The table lists substitution energy and distance to the site's neighbours for 8 hafnium-doped crystals, all calculated at the HSE06 level with the unnamed plane-wave code.

| crystal | crystal structure | defect | substitution energy (eV) | mean distance to neighbours (Å) |
|---|---|---|---|---|
| NiSi2 | fluorite | Hf-doped, cell of 24 atoms | 3.0 | 2.612 |
| Y3TaO7 | Cmcm | Hf-doped, cell of 44 atoms | 2.7 | 2.306 |
| Ba5Ga5Sn | P-6m2 | Hf-doped, cell of 33 atoms | 2.0 | 3.372 |
| YP5 | P2_1/m | Hf-doped, cell of 36 atoms | 1.6 | 2.826 |
| LaVO4 | P2_1/c | Hf-doped, cell of 24 atoms | 1.4 | 1.984 |
| Zr5Ge3 | P6_3/mcm | Hf-doped, cell of 32 atoms | 0.3 | 3.247 |
| Ta2Ni3 | P4/nmm | Hf-doped, cell of 40 atoms | -0.4 | 2.636 |
| TiPt3 | P6_3/mmc | Hf-doped, cell of 32 atoms | -0.9 | 2.796 |

At 3.0 eV, the substitution energy of Hf-doped NiSi2 is the highest in the set, while Hf-doped TiPt3 sits at the bottom with -0.9 eV. The distance to the site's neighbours and the substitution energy do not follow each other in any clear way here. Hf-doped NiSi2 and Hf-doped Ta2Ni3 have nearly the same distance to the site's neighbours (2.612 Å and 2.636 Å) but clearly different substitution energies: 3.0 eV and -0.4 eV. Defect energies are for neutral defects, with atoms exchanged with the pure elements.